# Net spin moments per atom of crystals that contain oxygen

Below are calculated values of net spin moments per atom for 10 crystals that contain oxygen. The calculations used PBE in Quantum ESPRESSO. All calculations start from structures that had been relaxed with PBEsol. The column of mean atomic mass comes from the formula, not from the calculations.

```
crystal,structure,mean atomic mass (u),net moment per atom (μB)
ZnCoO2,Cm,39,0.75
AlFeBi2O6,R-3,60,0.50
SrRuO3,I4/mcm,47,0.34
TaVO4,P2_1/c,49,0.33
CrNiO4,Cmcm,29,0.33
CaFePbBiO6,F-43m,61,0.29
Ba2TaRuO6,P4/mmm,65,0.10
Sr2NbRuO6,I4/m,47,0.10
Hf2TiVO8,C2/m,49,0.08
FeNiO2,C2/m,37,0.00
```

The largest net spin moment per atom here is 0.75 μB, for ZnCoO2. The smallest is 0.00 μB, for FeNiO2. Knowing the net spin moment per atom of a crystal in this table says little about its mean atomic mass.